## Films with (311) faces and their calculated minimum direct gap, electron affinity and ionisation energy

The following table summarises the minimum direct gap, electron affinity and ionisation energy obtained so far for 8 films with (311) faces. Every value comes from a calculation with PBEsol, run in Quantum ESPRESSO 7.5.

| crystal | crystal structure | film | minimum direct gap (eV) | electron affinity (eV) | ionisation energy (eV) |
|---|---|---|---|---|---|
| SrF2(311) | fluorite | 10.4 Å | 5.48 | 1.5 | 6.93 |
| Li2O(311) | antifluorite | 13.8 Å | 2.96 | 1.5 | 4.23 |
| Li9CuO5(311) | – | 14 Å, Cu at the surface | 2.13 | 1.3 | 3.27 |
| NaLi9O5(311) | – | 14 Å, Na at the surface | 1.65 | 1.3 | 2.88 |
| Na2Te(311) | antifluorite | 8.7 Å | 1.39 | 2.5 | 3.88 |
| Si(311) | diamond | 9.8 Å, H-capped | 1.35 | 3.8 | 4.96 |
| Li9AgO5(311) | – | 14 Å, Ag at the surface | 1.14 | 3.7 | 4.78 |
| Sn(311) | diamond | 11.8 Å, H-capped | 0.52 | 4.2 | 4.69 |

- The minimum direct gap ranges from 0.52 eV for Sn(311) up to 5.48 eV for SrF2(311).
- There is a general tendency for the electron affinity to be smaller where the minimum direct gap is larger, even if not every crystal follows it.
- This tendency does not hold everywhere. SrF2(311) has a larger minimum direct gap than Li9CuO5(311) (5.48 eV against 2.13 eV), yet its electron affinity of 1.5 eV is larger than the 1.3 eV of Li9CuO5(311).
- Another pair that departs from the tendency is Li2O(311) and NaLi9O5(311). Although the minimum direct gap of Li2O(311) is larger, at 2.96 eV compared with 1.65 eV, its electron affinity is larger, with 1.5 eV against 1.3 eV for NaLi9O5(311).